The following table holds minimum direct gaps of 6 crystals of space group R-3m that contain chlorine, as computed with GLLB-SC in GPAW. We take structures that were relaxed beforehand with PBE, not with the method of these calculations. Unlike the other columns, the mean atomic mass is read off the formula rather than computed.

```
crystal,mean atomic mass (u),minimum direct gap (eV)
Ag2BrCl,82.8,2.04
SnPbCl4,78.0,5.26
GePbCl4,70.3,5.33
BaCaCl2F2,47.7,7.52
Na2BrCl,40.3,8.02
CsNaCl2,56.7,8.95
```

Among these crystals, CsNaCl2 shows the largest minimum direct gap (8.95 eV), while Ag2BrCl shows the smallest (2.04 eV). The table shows the minimum direct gap mostly running against the mean atomic mass: higher mean atomic mass, smaller minimum direct gap. Compare CsNaCl2 with BaCaCl2F2: the mean atomic mass of CsNaCl2 is higher (56.7 u against 47.7 u), and still its minimum direct gap is larger, at 8.95 eV against 7.52 eV.